### Crystals of space group Immm that contain oxygen, calculated band gap, formation energy and mean nearest-neighbour distance

For 8 crystals of space group Immm that contain oxygen, the band gap, formation energy and mean nearest-neighbour distance were computed at the PBEsol level in SIESTA and are listed here.

| crystal | band gap (eV) | formation energy (eV/atom) | mean nearest-neighbour distance (Å) |
|---|---|---|---|
| Ba2CuO3 | 0.0 | -2.18 | 2.196 |
| ZnPb2O3 | 0.5 | -1.15 | 2.196 |
| CuPb2O3 | 0.0 | -0.97 | 2.154 |
| Mg2ZnO3 | 2.8 | -2.43 | 2.115 |
| Mg3Zn2O5 | 2.7 | -2.42 | 2.108 |
| WSn3O8 | 0.0 | -1.72 | 2.019 |
| W3SnO8 | 0.0 | -1.85 | 2.000 |
| TiGe3O8 | 1.5 | -1.99 | 1.912 |

In most cases, the crystals with the higher formation energy showed the smaller band gap. ZnPb2O3 and Ba2CuO3 went against the tendency. The formation energy was higher for ZnPb2O3 (-1.15 eV/atom) than for Ba2CuO3 (-2.18 eV/atom), while the band gap of ZnPb2O3 (0.5 eV) was larger than that of Ba2CuO3 (0.0 eV). Taking only the 3 crystals that contain zinc gave a mean band gap of 2.0 eV. The other crystals averaged 0.3 eV.

Band gaps from PBEsol tend to be smaller than measured band gaps.